Density and volume per atom for a set of crystals that contain sulfur

For 14 crystals that contain sulfur, the density and volume per atom were calculated with PBE using VASP. The results are given below. The column of mean atomic mass follows from composition alone.

| crystal | structure | density (g/cm³) | mean atomic mass (u) | volume per atom (Å³) |
|---|---|---|---|---|
| CdS | I-43m | 3.6 | 72 | 33.22 |
| LaRhS3 | cubic perovskite | 3.4 | 68 | 32.78 |
| Al3S4I | Pmm2 | 2.2 | 42 | 31.47 |
| Sn4S | I-43m | 5.7 | 101 | 29.39 |
| BiSbS4 | P-3m1 | 4.6 | 76 | 27.56 |
| NbWS4 | P-43m | 4.7 | 67 | 23.90 |
| Au2TeS3 | F222 | 7.5 | 103 | 22.79 |
| Ge2S | Pnnm | 4.9 | 59 | 19.97 |
| VMoS4 | P-3m1 | 4.0 | 46 | 18.91 |
| MgBeS3 | P-3m1 | 2.4 | 26 | 18.23 |
| Si3S2 | P-6m2 | 2.8 | 30 | 17.61 |
| WS2 | I-4m2 | 8.5 | 83 | 16.24 |
| Be3CdS2 | C2/m | 3.5 | 34 | 15.87 |
| Mn2B2S | P4/mmm | 4.6 | 33 | 11.77 |

- The mean atomic mass is mostly higher where the density is higher, though not in every case.
- The tendency does not hold for Mn2B2S and LaRhS3. Although Mn2B2S has the higher density, 4.6 g/cm³ compared with 3.4 g/cm³, its mean atomic mass of 33 u is lower than the 68 u of LaRhS3.
- The volume per atom of LaRhS3 is 32.78 Å³, against 11.77 Å³ for Mn2B2S. This is why LaRhS3 is less dense than Mn2B2S even though its mean atomic mass is higher.
- The highest density in the table belongs to WS2, at 8.5 g/cm³. The lowest density belongs to Al3S4I, at 2.2 g/cm³.